**Calculated minimum direct gap, density, formation energy and mean nearest-neighbour distance of crystals of space group C2/m that contain nitrogen**

Listed are 10 crystals of space group C2/m that contain nitrogen together with their minimum direct gap, density, formation energy and mean nearest-neighbour distance. The numbers come from calculations with r2SCAN, run in VASP.

```
crystal     minimum direct gap (eV)  density (g/cm³)  formation energy (eV/atom)  mean nearest-neighbour distance (Å)
YInN2                          1.84            7.023                      -0.986                                2.333
YScN2                          1.03            5.130                      -2.062                                2.302
YSc5N6                         0.69            4.583                      -2.149                                2.255
Sc2GaInN4                      2.24            6.079                      -1.090                                2.206
Y3Al4N7                        2.22            4.913                      -1.506                                2.058
Mg3SiGe2N6                     3.51            5.043                      -0.723                                2.013
YScBN3                         1.06            4.714                      -1.438                                1.800
Cd2HgC3N6                      1.83            5.549                       0.105                                1.522
MgCd2C3N6                      3.01            4.110                      -0.314                                1.501
LiN3                           4.56            1.927                      -0.222                                1.425
```

The formation energy spans a range from -2.149 eV/atom for YSc5N6 up to 0.105 eV/atom for Cd2HgC3N6, which mark the lowest and highest values in the set. As a rough rule in this set, the larger the mean nearest-neighbour distance, the lower the formation energy, with some pairs breaking the pattern. The trend does not hold for YInN2 compared with Y3Al4N7. Although YInN2 has the larger mean nearest-neighbour distance, 2.333 Å against 2.058 Å, its formation energy of -0.986 eV/atom is higher than the -1.506 eV/atom of Y3Al4N7. With a mean nearest-neighbour distance of 2.333 Å, YInN2 is close to YScN2 at 2.302 Å. Their formation energies are not close, though, at -0.986 eV/atom and -2.062 eV/atom. The 5 crystals that contain yttrium have a mean formation energy of -1.628 eV/atom. The others average -0.449 eV/atom.